## Table of minimum optical phonon frequency, formation energy and volume per atom for crystals of space group R-3m that contain selenium

Calculated here with MACE-MPA-0 in MACE: minimum optical phonon frequency, formation energy and volume per atom of 14 crystals of space group R-3m that contain selenium, one row per crystal. The mean atomic mass follows from the formula alone and is not an output of the runs.

```
crystal     min. optical phonon at Γ (cm⁻¹)  mean atomic mass (u)  formation energy (eV/atom)  volume per atom (Å³)
MgZnSe2                               67.74                    62                      −0.817                  20.0
BeSnSe2                              −99.61                    71                      −0.267                  20.4
NaCrSe2                              116.16                    58                      −0.812                  21.3
Ge7Se5S2                             −59.99                    69                      −0.209                  22.0
Zr3Hf2Se10                            28.69                    95                      −1.093                  22.0
Cd7Se5S2                              23.53                    89                      −0.488                  22.9
Na4Tl2SeC                            −55.17                    74                       0.155                  24.7
MgPbSe2                               56.44                    97                      −0.871                  25.5
HgSn3Se4                              30.64                   109                      −0.359                  26.7
Sn7Se5S2                              12.70                    92                      −0.425                  26.9
CdHg4Te4Se                           −57.88                   150                      −0.094                  28.5
SnPbSe2                               37.27                   121                      −0.504                  29.0
Pb7Se5S2                              20.27                   136                      −0.565                  29.4
K4TeSe                                44.50                    60                      −1.071                  42.5
```

NaCrSe2 has the highest minimum optical phonon frequency of the set, 116.16 cm⁻¹, while the lowest minimum optical phonon frequency is that of BeSnSe2, −99.61 cm⁻¹. Crystals with a higher formation energy tend to have a lower minimum optical phonon frequency, though not in every case. Compared with Zr3Hf2Se10, NaCrSe2 has a higher formation energy, −0.812 eV/atom against −1.093 eV/atom, and nevertheless a higher minimum optical phonon frequency, 116.16 cm⁻¹ against 28.69 cm⁻¹. For Ge7Se5S2 −59.99 cm⁻¹, Sn7Se5S2 12.70 cm⁻¹, Pb7Se5S2 20.27 cm⁻¹, where only one element changes down a group, the minimum optical phonon frequency rises steadily. Imaginary frequencies are written as negative numbers in the phonon table. Any one of them shows that the structure is unstable in this form.